Crystals of two elements: calculated density, density of states near the Fermi level and mean nearest-neighbour distance

For 12 crystals of two elements, the table shows the density, density of states near the Fermi level and mean nearest-neighbour distance. These were obtained from AM05 calculations in VASP 6.6.1.

| crystal | structure | density (g/cm³) | DOS within 0.2 eV of the Fermi level (states/eV per atom) | mean nearest-neighbour distance (Å) |
|---|---|---|---|---|
| LiMg7 | P-6m2 | 1.665 | 0.39 | 3.118 |
| Mg3Sc | Cu3Au type | 2.165 | 0.90 | 3.173 |
| VSi2 | Fddd | 4.791 | 0.49 | 2.454 |
| Zr3N | R-3c | 6.761 | 0.81 | 2.244 |
| V2In | I4/mmm | 7.726 | 0.72 | 2.605 |
| ZrNi | CsCl type | 7.852 | 1.13 | 2.741 |
| NiCu | P2/m | 9.426 | 0.98 | 2.458 |
| AgPd | Pmmn | 11.485 | 0.58 | 2.753 |
| TiIr | CsCl type | 13.666 | 1.70 | 2.666 |
| InAu2 | I4/mmm | 15.066 | 0.32 | 2.821 |
| WN | Cm | 15.392 | 0.13 | 2.078 |
| PtMo | Pmma | 16.375 | 0.73 | 2.711 |

Of all crystals in the table, Mg3Sc has the largest mean nearest-neighbour distance, at 3.173 Å. The smallest mean nearest-neighbour distance belongs to WN, at 2.078 Å. For these crystals, the density and the mean nearest-neighbour distance appear unrelated.